Computed elastic constant C12 and effective electron mass of selected crystals that contain rubidium

We calculated the elastic constant C12 and effective electron mass of 16 crystals that contain rubidium with PBEsol, using VASP. The table shows the results. The column for mean atomic mass follows from the formula of each crystal and does not depend on the calculations.

| crystal | structure | C12 (GPa) | mean atomic mass (u) | electron mass (mₑ) |
|---|---|---|---|---|
| RbN3 | P4/mmm | 7.1 | 31.9 | 0.62 |
| RbLaSn2O6 | P4/mmm | 81.7 | 55.8 | 0.20 |
| Rb2SnCl6 | Fm-3m | 9.6 | 55.8 | 0.48 |
| Rb2PdC2 | P-3m1 | 17.5 | 60.3 | 0.42 |
| Rb2K2Br2O | I4/mmm | 7.2 | 60.7 | 0.36 |
| RbICl2 | R-3m | 10.6 | 70.8 | 0.87 |
| Rb2PtCl4 | P4/mmm | 5.2 | 72.5 | 0.95 |
| CsRbMgSe2 | P-4m2 | 23.9 | 80.1 | 0.30 |
| Rb2SnBr6 | Fm-3m | 9.9 | 85.5 | 0.30 |
| Cs2Rb2Br2O | I4/mmm | 2.6 | 87.5 | 0.39 |
| Rb4HfSe4 | P-43m | 8.5 | 92.9 | 0.37 |
| CsRbICl | P4mm | 13.1 | 95.2 | 0.38 |
| RbPbBr3 | cubic perovskite | 6.1 | 106.5 | 0.19 |
| Cs3RbI3Cl | R-3m | 8.3 | 112.5 | 0.35 |
| RbInTe2 | I4/mcm | 10.6 | 113.9 | 0.28 |
| Cs3RbI4 | Im-3m | 6.6 | 124.0 | 0.33 |

The elastic constant C12 of RbLaSn2O6, 81.7 GPa, is the highest value in the table, and that of Cs2Rb2Br2O, 2.6 GPa, is the lowest. In this table, the mean atomic mass and the elastic constant C12 show no clear relation. On average, the elastic constant C12 is 33.7 GPa for the 3 crystals that contain tin and 9.8 GPa for the rest.